For 12 films with (010) faces, the ionisation energy, minimum direct gap and electron affinity were calculated with PBE using SIESTA. The results are tabulated below. The geometries came from an earlier relaxation with PBEsol.

| crystal | crystal structure | film | ionisation energy (eV) | minimum direct gap (eV) | electron affinity (eV) |
|---|---|---|---|---|---|
| SiGe(010) | Imm2 | 12.9 Å, H-capped | 4.4 | 0.694 | 3.835 |
| HgPb3Te3Se(010) | Amm2 | 18.2 Å | 4.5 | 0.770 | 3.889 |
| PdPtSe4(010) | P2_1/c | 11.8 Å | 4.5 | 0.391 | 4.403 |
| Ba2LaTaO6(010) | C2/m | 12.1 Å | 4.6 | 2.812 | 1.746 |
| Ba2Bi2Se3O2(010) | C2/m | 4.2 Å | 4.8 | 2.479 | 2.394 |
| IrSbTe(010) | Pca2_1 | 12.8 Å | 4.9 | 0.662 | 4.414 |
| AlGaAsP(010) | Pmc2_1 | 6.8 Å | 5.0 | 1.441 | 3.805 |
| AlGa4SbAs4(010) | Cm | 4.1 Å | 5.1 | 1.600 | 3.466 |
| GaInAs2(010) | Cm | 4.1 Å | 5.1 | 1.921 | 3.419 |
| ZrGeO4(010) | Cmmm | 13.4 Å | 7.3 | 1.194 | 6.060 |
| HfGeO4(010) | P2_1/m | 5.8 Å | 7.5 | 4.507 | 2.956 |
| SnSiO4(010) | Cmmm | 6.4 Å | 7.5 | 1.663 | 5.830 |

The minimum direct gap was largest for HfGeO4(010), with 4.507 eV, and smallest for PdPtSe4(010), with 0.391 eV. The electron affinity mostly fell as the minimum direct gap rose across the table. SnSiO4(010) (minimum direct gap 1.663 eV, electron affinity 5.830 eV) and SiGe(010) (minimum direct gap 0.694 eV, electron affinity 3.835 eV) did not fit: the crystal with the larger minimum direct gap had the larger electron affinity.